Crystals of space group P-6m2 and their calculated volume per atom and density

The values in the table come from PBE calculations in the unnamed code and give the volume per atom and density of 12 crystals of space group P-6m2. Unlike the other values, the mean atomic mass follows from the formula and requires no calculation.

| crystal | mean atomic mass (u) | volume per atom (Å³) | density (g/cm³) |
|---|---|---|---|
| AlH6 | 5 | 6.79 | 1.2 |
| AlH2 | 10 | 11.19 | 1.4 |
| Be2CN | 11 | 7.84 | 2.3 |
| ZrAl5N6 | 26 | 9.52 | 4.5 |
| Si4P | 29 | 23.15 | 2.1 |
| Al4Ni | 33 | 14.97 | 3.7 |
| Zn2SiN3 | 33 | 13.61 | 4.1 |
| Sc3B2Br3 | 50 | 21.16 | 3.9 |
| In2SiH2 | 52 | 19.62 | 4.4 |
| AlCu5 | 57 | 12.53 | 7.6 |
| ZnSeS | 59 | 25.24 | 3.9 |
| In2TeS | 97 | 58.37 | 2.8 |

- The volume per atom ranges from 6.79 Å³ for AlH6 to 58.37 Å³ for In2TeS.
- Where the mean atomic mass is higher, the volume per atom is mostly larger too.
- Compared with Si4P, AlCu5 has a higher mean atomic mass, 57 u against 29 u, but a volume per atom that is smaller, 12.53 Å³ against 23.15 Å³.
- The 5 crystals that contain aluminium have a mean volume per atom of 11.00 Å³, the others a mean of 24.14 Å³.